We start with 6 crystals of four elements. Their density and formation energy were calculated with PBEsol in VASP 6.6.1, and the table shows the results. Do not mistake the mean atomic mass for a computed property, because it comes straight from the formula of each crystal.

| crystal | structure | mean atomic mass (u) | density (g/cm³) | formation energy (eV/atom) |
|---|---|---|---|---|
| La2GaInO6 | R-3 | 55.84 | 7.24 | -2.6807 |
| Ba4HfNb3O12 | Im-3m | 59.93 | 7.22 | -3.0875 |
| TiNbWC3 | P3m1 | 60.11 | 9.62 | -0.5202 |
| Hg2SiGeN4 | P3m1 | 69.74 | 8.92 | 0.3286 |
| BaCaLi2Sb2 | P-3m1 | 72.47 | 4.46 | -0.9758 |
| CdSnPbSe3 | Cm | 112.54 | 7.26 | -0.4692 |

The density follows the formation energy fairly well here. In most pairs of crystals, the one with the higher formation energy also has the higher density. Not every pair follows this pattern. Compare Hg2SiGeN4 and TiNbWC3: Hg2SiGeN4 has the higher formation energy, 0.3286 eV/atom to -0.5202 eV/atom, and still its density, 8.92 g/cm³, is lower than the 9.62 g/cm³ of TiNbWC3. The density ranges from 4.46 g/cm³ for BaCaLi2Sb2 up to 9.62 g/cm³ for TiNbWC3.